### Films that contain copper: computed work function, density of states near the Fermi level and surface energy

For 18 films that contain copper, the work function, density of states near the Fermi level and surface energy were calculated with PBE using GPAW. The values are given below.

```
crystal	crystal structure	film	work function (eV)	DOS within 0.2 eV of the Fermi level (states/eV per atom)	surface energy (J/m²)
MgTiCu2(110)	P4/mmm	4.4 Å	3.9	0.817	1.3
CoCuSiGe(010)	Pmn2_1	16.9 Å	4.7	0.483	1.4
Ni2CuSn(100)	Ama2	6.5 Å	4.6	0.709	1.2
ScCu(110)	CsCl type	13.8 Å	3.5	0.899	1.3
Co3Cu(111)	Cu3Au type	6.1 Å	5.0	0.922	1.8
CoCuSi4(11-20)	R-3m	5.8 Å	4.9	0.518	1.2
Cu5W(10-10)	P6_322	7.8 Å	4.2	0.856	2.0
Cu2PBr(11-20)	R3m	3.6 Å	5.0	0.431	0.2
BaCuSbF(100)	P4/nmm	6.8 Å	3.4	0.603	0.5
Al3Cu2(0001)	P-3m1	20.2 Å	4.3	0.313	1.1
Ni2Cu3(001)	Immm	6.3 Å	4.6	1.218	2.3
LaAl3Cu(100)	I4mm	8.6 Å	3.9	0.630	1.3
CuPt(11-20)	WC type	8.2 Å	4.9	0.835	1.8
CuAsS(010)	Pnma	3.8 Å	5.0	0.180	0.3
ZnCuS4(001)	P2_1/c	11.9 Å	5.2	0.384	0.2
Al2CuRu(110)	Cmme	6.5 Å	4.7	0.520	1.6
CuAu3Sn4(100)	C2/m	5.5 Å	4.5	0.469	0.7
InCu2Sb(11-20)	P-6m2	6.3 Å	4.5	0.595	0.8
```

The highest density of states near the Fermi level in the table is found for Ni2Cu3(001) (1.218 states/eV per atom), and the lowest density of states near the Fermi level for CuAsS(010) (0.180 states/eV per atom). A higher surface energy mostly goes together with a higher density of states near the Fermi level in this table. A counterexample is given by CoCuSiGe(010) and Ni2CuSn(100). Although CoCuSiGe(010) has the higher surface energy (1.4 J/m² against 1.2 J/m²), a lower density of states near the Fermi level is obtained for it (0.483 states/eV per atom against 0.709 states/eV per atom). Likewise, for CoCuSi4(11-20) and BaCuSbF(100) the surface energy is higher for CoCuSi4(11-20) (1.2 J/m² against 0.5 J/m²), while the density of states near the Fermi level of CoCuSi4(11-20) is lower (0.518 states/eV per atom against 0.603 states/eV per atom).